## Computed density and lattice parameter a of crystals with the zinc-blende structure

Listed are 7 crystals with the zinc-blende structure with their density and lattice parameter a, as calculated in GPAW with RPBE+D4. The mean atomic mass was not calculated but followed from the formula.

```
crystal,mean atomic mass (u),density (g/cm³),a (Å)
GaF,44.4,3.33,5.612
BN,12.4,3.56,3.591
MgTe,76.0,3.83,6.409
BAs,42.9,5.38,4.729
InAs,94.9,5.57,6.093
CdTe,120.0,5.82,6.496
CuI,95.2,5.90,5.985
```

The density ranged from 3.33 g/cm³ for GaF to 5.90 g/cm³ for CuI. On the whole, a higher mean atomic mass went with a higher density in this table. GaF and BN did not fit the tendency. GaF had the higher mean atomic mass, 44.4 u against 12.4 u, and still the lower density, 3.33 g/cm³ against 3.56 g/cm³. Even though its atoms were heavier, GaF was less dense than BN. The reason was the larger volume per atom of GaF, 22.10 Å³ compared with 5.79 Å³, since density equals mean atomic mass over volume per atom.